## Computed bulk modulus and transverse speed of sound for crystals that contain aluminium

Using MEAM in LAMMPS 22 Jul 2025, we calculated the bulk modulus and transverse speed of sound of 15 crystals that contain aluminium, and the results are listed below.

```
crystal             bulk modulus (GPa)  transverse speed of sound (km/s)
AlN (NiAs type)                    240                              6.20
Al2CoNi (P2_1)                     142                              3.05
Al3Co (Cu3Au type)                 117                              3.77
Al2CoNi (P2/m)                     160                              3.80
AlN (rock salt)                    276                              7.35
Al2CoNi (Pmma)                     161                              3.71
AlPd8 (I4/mmm)                     191                              2.01
AlNi (R-3m)                        137                              3.35
AlNi (CsCl type)                   159                              3.48
TiAl4Ni (Amm2)                     127                              3.50
Mg5Al3 (Amm2)                       47                              3.17
Al3Co (P-6m2)                      111                              3.07
AlN (wurtzite)                     236                              4.64
MgAl7 (P-6m2)                       69                              3.31
AlN (zinc blende)                  239                              4.52
```

In most cases, the crystals with a higher transverse speed of sound also show a higher bulk modulus. Counterexample: Al3Co (Cu3Au type), transverse speed of sound 3.77 km/s, bulk modulus 117 GPa, against AlPd8, transverse speed of sound 2.01 km/s, bulk modulus 191 GPa. The transverse speed of sound is higher for Al3Co (Cu3Au type), the bulk modulus lower. The table spans transverse speed of sound values from 2.01 km/s for AlPd8 up to 7.35 km/s for AlN (rock salt). Of the crystals listed, 4 contain nitrogen. Their mean transverse speed of sound is 5.68 km/s, while the others have a mean of 3.29 km/s.